Computed band gap and mean nearest-neighbour distance for crystals of space group I4/mcm that contain sulfur

We calculated the band gap and mean nearest-neighbour distance of 9 crystals of space group I4/mcm that contain sulfur using r2SCAN as implemented in VASP, and the results are collected in the following table.

```json
[
  {"crystal": "SrS2", "band gap (eV)": 1.70, "mean nearest-neighbour distance (Å)": 2.44},
  {"crystal": "InTlS2", "band gap (eV)": 1.24, "mean nearest-neighbour distance (Å)": 2.71},
  {"crystal": "GaS", "band gap (eV)": 0.38, "mean nearest-neighbour distance (Å)": 2.47},
  {"crystal": "CdPbS2", "band gap (eV)": 0.37, "mean nearest-neighbour distance (Å)": 2.73},
  {"crystal": "AlGaS2", "band gap (eV)": 0.36, "mean nearest-neighbour distance (Å)": 2.43},
  {"crystal": "AgGaS2", "band gap (eV)": 0.34, "mean nearest-neighbour distance (Å)": 2.40},
  {"crystal": "PbS2", "band gap (eV)": 0.30, "mean nearest-neighbour distance (Å)": 2.41},
  {"crystal": "GaInS2", "band gap (eV)": 0.00, "mean nearest-neighbour distance (Å)": 2.45},
  {"crystal": "ZnPbS2", "band gap (eV)": 0.00, "mean nearest-neighbour distance (Å)": 2.57}
]
```

No systematic connection between the band gap and the mean nearest-neighbour distance is apparent in these data.